**Elemental crystals: density and volume per atom**

Listed are 10 elemental crystals and their density and volume per atom. The calculations used r2SCAN and were carried out in the unnamed plane-wave code.

```
crystal  structure  density (g/cm³)  volume per atom (Å³)
Ba            Cmce              3.3                 68.48
Y          diamond              3.6                 41.22
Br          I4/mmm              4.4                 29.93
Te          P3_121              5.8                 36.44
Ge          P6/mmm              6.4                 18.80
Zr          P3_121              6.6                 23.10
In            Cmce              6.6                 28.97
Nb          I4/mmm              8.4                 18.36
Au            R-3m             18.5                 17.69
Au            Cmcm             18.6                 17.59
```

Among these crystals, Ba has the largest volume per atom (68.48 Å³) and Au (Cmcm) the smallest volume per atom (17.59 Å³). Crystals with a larger volume per atom tend to have a lower density. In and Ge go against this. Although In has the larger volume per atom of the two (28.97 Å³ and 18.80 Å³), its density of 6.6 g/cm³ is higher than the 6.4 g/cm³ of Ge. Density is the mean atomic mass divided by the volume per atom. With the mass in u and the volume in Å³, multiplying by 1.6605 gives g/cm³.